Here 9 crystals that contain lead appear with their bulk modulus and maximum zone-centre phonon frequency without LO shift, each computed with PET-OMat-S+D3(BJ) using UPET.

| crystal | bulk modulus (GPa) | max. phonon at Γ, no LO shift (cm⁻¹) |
|---|---|---|
| SnPbI4 (P2/m) | 13 | 127 |
| Cs2SnPbBr6 (P4/m) | 21 | 151 |
| PbBi6Se10 (R-3m) | 40 | 179 |
| Cd3PbSe4 (Cm) | 32 | 194 |
| CdPbAs2 (I-42d) | 47 | 199 |
| CsRbPb2Cl6 (Pmn2_1) | 18 | 217 |
| BaPb2P2 (P-3m1) | 38 | 226 |
| MgPbBr2Cl2 (Cm) | 18 | 257 |
| PbO (P4/nmm) | 29 | 399 |

SnPbI4 shows the lowest maximum zone-centre phonon frequency without LO shift, 127 cm⁻¹, and PbO the highest, 399 cm⁻¹. The maximum zone-centre phonon frequency without LO shift and the bulk modulus show no clear relation in this table.